Here you find 12 crystals of space group P4mm that contain oxygen with their minimum direct gap, lattice parameter a and density, all calculated with optB88-vdW using SIESTA 5.4.2.

```
crystal	minimum direct gap (eV)	a (Å)	density (g/cm³)
Ba2TiPbO6	0.924	5.87	6.9
Ba2ZrTiO6	2.383	5.80	6.0
Ba2HfTiO6	2.464	5.78	7.1
HfPbO3	2.625	4.15	9.9
ZnPbO2	2.014	4.05	7.8
KNbO3	2.312	4.01	4.5
BaCaTi2O6	2.320	3.94	4.9
PbTiO3	2.208	3.93	7.8
CaTi2PbO6	2.709	3.90	5.9
CaTi2SnO6	2.674	3.85	4.6
LuScI2O2	2.637	3.81	6.3
LuScBr2O2	3.690	3.70	6.0
```

- I see a tendency for lattice parameter a and minimum direct gap to move in opposite directions, with some exceptions.
- Among the exceptions I count Ba2HfTiO6 and PbTiO3. Here the crystal with the larger lattice parameter a, Ba2HfTiO6 (5.78 Å against 3.93 Å), has the larger minimum direct gap (2.464 eV against 2.208 eV).
- The lattice parameter a ranges from 3.70 Å for LuScBr2O2 up to 5.87 Å for Ba2TiPbO6.
- With lattice parameter a values of 5.87 Å and 5.80 Å, Ba2TiPbO6 and Ba2ZrTiO6 are hard to tell apart by lattice parameter a. Their minimum direct gap separates them clearly, 0.924 eV against 2.383 eV.
- If I take only the 4 crystals that contain barium, the mean lattice parameter a is 5.35 Å. Without them it is 3.92 Å.

These results do not show that every crystal here can be made, and a few exist only on paper.